# Band gap and refractive index of crystals that contain nitrogen

For 12 crystals that contain nitrogen, the band gap and refractive index were calculated with r2SCAN using the unnamed code, and the results are collected below. The crystal structures were relaxed with PBE before these calculations.

| crystal | structure | band gap (eV) | long-wavelength refractive index |
|---|---|---|---|
| Hf3Si3N8 | Imm2 | 1.676 | 2.58 |
| ScGa5N6 | P3m1 | 2.268 | 2.40 |
| AlBN2 | P3m1 | 4.324 | 2.13 |
| YGa5N6 | P3m1 | 1.885 | 2.46 |
| Hf5GeN8 | Pm | 1.587 | 2.46 |
| Al2BN3 | Cmc2_1 | 5.257 | 2.11 |
| AlN | wurtzite | 4.671 | 2.06 |
| AlGa5N6 | P3m1 | 2.388 | 2.31 |
| Al5BN6 | P31m | 4.995 | 2.09 |
| Si2GeN4 | Pm | 4.009 | 2.07 |
| Al3Ga2InN6 | P1 | 2.682 | 2.26 |
| Si3N4 | P6_3/m | 4.904 | 2.01 |

Of all the crystals listed, Hf3Si3N8 comes out with the highest refractive index (2.58), while Si3N4 has the lowest (2.01). The band gap mostly falls as the refractive index rises. It does not hold for Al2BN3 and AlN. Here the crystal with the higher refractive index, Al2BN3 (2.11 against 2.06), is also the one whose band gap is larger (5.257 eV against 4.671 eV). Averaged over the 3 crystals that contain boron, the refractive index is 2.11. For the rest it is 2.29.